### Calculated values: defect formation energy and maximum gap near the Fermi level of point defects in crystals that contain oxygen

Calculation setup: PBEsol, code VASP. The table gives defect formation energy and maximum gap near the Fermi level for 9 point defects in crystals that contain oxygen.

```
crystal    crystal structure                                      defect  defect formation energy (eV)  max. gap near the Fermi level (eV)
W3MoO12                   P4   O vacancy (site 3 of 6), cell of 31 atoms                         2.653                                 0.8
AlInCu2O4               R-3m                Cu vacancy, cell of 31 atoms                         1.222                                 1.1
Ca4SbPO                 I4mm  Ca vacancy (6-fold site), cell of 34 atoms                         4.078                                 1.2
GaInO3                   R-3            O interstitial, cell of 41 atoms                         2.065                                 1.3
NbGa2SbO8                 Cm   O vacancy (site 8 of 8), cell of 35 atoms                         5.287                                 1.5
Mg3CdO4                   Pm   O vacancy (site 3 of 4), cell of 31 atoms                         4.542                                 1.8
HfGeO4                I4_1/a         Ge-on-Hf antisite, cell of 24 atoms                         8.023                                 2.0
GdOF                    R-3m           Gd interstitial, cell of 25 atoms                         5.187                                 2.8
SiGeO4               P-42_1m         Si-on-Ge antisite, cell of 24 atoms                        −2.978                                 3.1
```

The defect formation energy of the Ge-on-Hf antisite in HfGeO4 is the highest in the set (8.023 eV), and that of the Si-on-Ge antisite in SiGeO4 is the lowest (−2.978 eV). I see no consistent connection between defect formation energy and maximum gap near the Fermi level in these data. The defect formation energy of the O vacancy in NbGa2SbO8 (5.287 eV) is close to that of the Gd interstitial in GdOF (5.187 eV). Their maximum gap near the Fermi level values, 1.5 eV and 2.8 eV, are not. Only neutral defects are considered, and their energies take the pure elements as the source and sink of atoms.